This table records the lattice parameter a, elastic constant C44, product of resistivity and mean free path and Drude plasma energy obtained for 11 crystals of the CsCl type. All values were calculated with PBEsol in the unnamed plane-wave code.

```
crystal  a (Å)  C44 (GPa)  resistivity × mean free path (×10⁻¹⁶ Ω m²)  Drude plasma energy (eV)
CaLi      3.94       12.6                                        10.9                      5.39
LiLu      3.58       32.4                                        13.3                      3.77
YZn       3.52       47.0                                        10.0                      4.17
ScCd      3.49       63.3                                        11.3                      4.16
ZrRu      3.23       67.8                                        15.7                      4.96
HfRu      3.21       86.2                                        20.8                      4.41
BePd      2.80       89.0                                         7.8                      7.10
TiRu      3.05       93.4                                        14.6                      4.96
ScAl      3.34       95.3                                        20.0                      3.49
ZnCu      2.91       98.6                                         7.0                      9.76
AlRu      2.98      136.7                                         5.5                      7.90
```

Crystals with a higher elastic constant C44 mostly had a smaller lattice parameter a. ScAl was an exception when compared with HfRu. Its elastic constant C44 was higher, 95.3 GPa against 86.2 GPa, and yet its lattice parameter a was larger, 3.34 Å against 3.21 Å. Of all entries, the elastic constant C44 of AlRu was highest (136.7 GPa), and that of CaLi was lowest (12.6 GPa).